Table of density and band gap for crystals of space group Pm

We calculated the density and band gap of 9 crystals of space group Pm with LDA, using GPAW 26.7.0. The table collects the results.

```json
[
  {"crystal": "Pt4Si3Ge", "density (g/cm³)": 12.99, "band gap (eV)": 0.000},
  {"crystal": "Pd4Si3Ge", "density (g/cm³)": 8.29, "band gap (eV)": 0.000},
  {"crystal": "Ni4Si3Ge", "density (g/cm³)": 6.86, "band gap (eV)": 0.000},
  {"crystal": "YAlGa2N4", "density (g/cm³)": 5.20, "band gap (eV)": 1.346},
  {"crystal": "Al3Ga2In3As8", "density (g/cm³)": 5.03, "band gap (eV)": 0.586},
  {"crystal": "Si3Ge4C", "density (g/cm³)": 4.41, "band gap (eV)": 0.000},
  {"crystal": "Al3InAs4", "density (g/cm³)": 4.38, "band gap (eV)": 1.168},
  {"crystal": "ScAl2GaN4", "density (g/cm³)": 4.08, "band gap (eV)": 3.333},
  {"crystal": "Al3InP4", "density (g/cm³)": 3.14, "band gap (eV)": 1.423}
]
```

Crystals with a higher density mostly have a smaller band gap. Compare YAlGa2N4 and Si3Ge4C. The density of YAlGa2N4 is higher, 5.20 g/cm³ against 4.41 g/cm³, but its band gap is larger: 1.346 eV against 0.000 eV. Since LDA usually underestimates volumes slightly, the densities it gives are usually slightly too high. Whether all of these crystals can be made is not something these calculations show. Some are known only on paper.